The table lists the volume per atom and density of 14 crystals of space group Fd-3m that contain nitrogen, calculated with PBEsol in VASP 6.6.1. The mean atomic mass is fixed by the formula of each crystal.

```
crystal  mean atomic mass (u)  volume per atom (Å³)  density (g/cm³)
Hf2CN                      96                11.788           13.488
Hf3N4                      84                12.949           10.836
Zr4Ru2N                    83                16.463            8.372
Nb2CN                      53                10.804            8.140
Sn3N4                      59                13.211            7.401
La2AsN                     92                22.748            6.693
Co3N4                      33                 8.497            6.500
CsW2N6                     65                16.762            6.435
Ni3N4                      33                 8.758            6.287
Fe3N4                      32                 8.664            6.121
Zr3N4                      47                13.401            5.836
ScGaN2                     36                10.313            5.744
YScN2                      40                12.725            5.281
Si3N4                      20                 8.301            4.009
```

In general, the mean atomic mass is higher where the volume per atom is larger. CsW2N6 has a larger volume per atom than Hf2CN, 16.762 Å³ against 11.788 Å³. Its mean atomic mass is nevertheless lower, 65 u against 96 u.

A similar exception appears for Zr3N4 relative to Hf3N4. Its volume per atom is larger (13.401 Å³ against 12.949 Å³), while its mean atomic mass is lower (47 u against 84 u). The largest volume per atom in the table belongs to La2AsN, at 22.748 Å³, and the smallest to Si3N4, at 8.301 Å³. The volume per atom is almost equal for Hf3N4 and YScN2, at 12.949 Å³ and 12.725 Å³. Their mean atomic masses differ clearly, at 84 u and 40 u.